Values of density of states near the Fermi level and defect formation energy for point defects in crystals that contain tellurium

For each of 16 point defects in crystals that contain tellurium, the table gives the density of states near the Fermi level and defect formation energy as calculated with PBEsol in VASP 6.6.1.

```
crystal,crystal structure,defect,DOS within 0.4 eV of the Fermi level (states/eV per atom),defect formation energy (eV)
Mn3Te2Se,P-3m1,"Mn vacancy (next to 3 Se and 3 Te), cell of 23 atoms",0.67,-0.942
Pd2TeSe3,Pc,"Se-on-Pd antisite (next to 4 Se and 2 Te), cell of 24 atoms",0.54,2.124
MnTe,NiAs type,"Mn interstitial, cell of 37 atoms",0.52,1.062
PtBiTe,P2_13,"Te-on-Bi antisite, cell of 24 atoms",0.48,0.189
PtSnTe4,P2/m,"Te vacancy (next to 1 Pt and 2 Sn), cell of 23 atoms",0.46,1.319
AlCuTe2,R-3m,"Cu-on-Al antisite, cell of 28 atoms",0.45,0.857
PtTe,R-3m,"Te interstitial, cell of 29 atoms",0.45,1.260
Ga2GeTe4,–,"Ga vacancy (site 1 of 2), sheet, cell of 27 atoms",0.44,1.419
CaMn2Te3,P-3m1,"Te vacancy (next to 3 Ca and 3 Mn), cell of 23 atoms",0.44,2.854
GeSnSb4Te8,P-1,"Sb-on-Te antisite (site 1 of 4), cell of 28 atoms",0.43,-0.177
Nb3Te4,P6_3/m,"Te-on-Nb antisite, cell of 28 atoms",0.40,3.104
PdTe,P4_2/m,"Te vacancy, cell of 31 atoms",0.38,2.385
In2TeSe,R-3m,"Te vacancy, cell of 27 atoms",0.36,1.155
LiTa2AgTe6,C2/m,"Te vacancy (next to 2 Li, 3 Ta and 7 Te), cell of 29 atoms",0.31,1.855
Hf2SiGeTe2,P-4m2,"O interstitial, cell of 25 atoms",0.20,-2.462
CdPbTe2,R-3m,"Pb-on-Cd antisite, cell of 28 atoms",0.14,-0.159
```

Extremes of defect formation energy: maximum 3.104 eV (the Te-on-Nb antisite in Nb3Te4), minimum -2.462 eV (the O interstitial in Hf2SiGeTe2). Sorting by defect formation energy does not bring the values of density of states near the Fermi level into any recognizable order.

All defects are taken as neutral, and their energies are for atoms exchanged with the pure elements.